# Computed density and volume per atom for a set of crystals of space group Pmm2

We compute the density and volume per atom of 20 crystals of space group Pmm2 with PBEsol, using Quantum ESPRESSO, and collect the results in the table below. We derive the mean atomic mass from each formula, independently of the calculations.

| crystal | mean atomic mass (u) | density (g/cm³) | volume per atom (Å³) |
|---|---|---|---|
| InAgAu2 | 154.16 | 14.27 | 17.9 |
| TaNbCN | 74.97 | 11.38 | 10.9 |
| TiTa | 114.41 | 11.08 | 17.1 |
| FeCo2Pd3 | 82.16 | 10.55 | 12.9 |
| Nb3AlPtMo3 | 98.58 | 10.29 | 15.9 |
| TaVGe2 | 94.29 | 10.26 | 15.3 |
| ZrW3Si4 | 94.39 | 10.24 | 15.3 |
| HfTiPb2O6 | 73.68 | 9.14 | 13.4 |
| NbMoCN | 53.72 | 8.56 | 10.4 |
| Pb2TeS | 143.51 | 7.84 | 30.4 |
| AlIn3SbN3 | 66.90 | 6.27 | 17.7 |
| BaZr2SnO6 | 53.45 | 6.12 | 14.5 |
| In6Sb5P | 110.72 | 5.60 | 32.8 |
| KTlSeO | 84.61 | 5.20 | 27.0 |
| Zn6Te2SeS3 | 68.55 | 5.08 | 22.4 |
| Si2GeSn | 61.88 | 4.31 | 23.8 |
| KGaTeO | 63.10 | 4.16 | 25.2 |
| Ca2LaNbO6 | 40.80 | 4.00 | 16.9 |
| Al2Ga4AsP5 | 46.89 | 3.78 | 20.6 |
| Nb2S5 | 49.44 | 3.72 | 22.1 |

The mean atomic mass and the density follow a common trend: where the mean atomic mass is higher, the density is usually higher too. Pb2TeS and TaNbCN illustrate a departure: the mean atomic mass is 143.51 u for Pb2TeS and 74.97 u for TaNbCN, but the density of Pb2TeS (7.84 g/cm³) is lower than that of TaNbCN (11.38 g/cm³). The lower density of Pb2TeS compared with TaNbCN, despite its heavier atoms, follows from the room those atoms take up: the volume per atom is 30.4 Å³ for Pb2TeS and 10.9 Å³ for TaNbCN. Density is mean atomic mass over volume per atom. For the 3 entries that contain tantalum, the average density comes to 10.91 g/cm³, while the remaining entries average 7.01 g/cm³.